### Computed distance to the site's neighbours, gap between filled and empty levels and change in volume per atom of yttrium-doped crystals

For 13 yttrium-doped crystals, the distance to the site's neighbours, gap between filled and empty levels and change in volume per atom given here were computed with r2SCAN, using VASP.

```
crystal,crystal structure,defect,mean distance to neighbours (Å),gap between filled and empty levels (eV),change in volume (%)
Bi2SeO2,I4/mmm,"Y-doped, cell of 25 atoms",2.29,1.21,-0.6
BaF2,fluorite,"Y-doped, cell of 24 atoms",2.32,0.00,-3.9
Hf3N4,I-43d,"Y-doped, cell of 28 atoms",2.41,0.00,1.7
RbLaS2,R-3m,"Y-doped, cell of 28 atoms",2.80,2.96,-1.6
ScTaO4,P2/c,"Y-doped, cell of 24 atoms",2.24,4.64,2.3
Zr3TiO8,I-42m,"Y-doped, cell of 24 atoms",2.25,0.00,2.2
InP,zinc blende,"Y-doped, cell of 32 atoms",2.69,1.22,1.4
Zr3HfO8,Pmm2,"Y-doped, cell of 24 atoms",2.26,0.00,2.4
InCuSe2,I-42d,"Y-doped, cell of 32 atoms",2.73,0.22,1.0
ThSiO4,I4_1/amd,"Y-doped, cell of 48 atoms",2.39,0.00,-0.9
BaO2,I4/mmm,"Y-doped, cell of 24 atoms",2.57,1.76,-1.4
KLaO2,R-3m,"Y-doped, cell of 28 atoms",2.33,4.26,-2.0
Sc2Si2O7,C2/m,"Y-doped, cell of 33 atoms",2.29,5.06,1.5
```

Within this table there is no discernible connection between the change in volume per atom and the gap between filled and empty levels.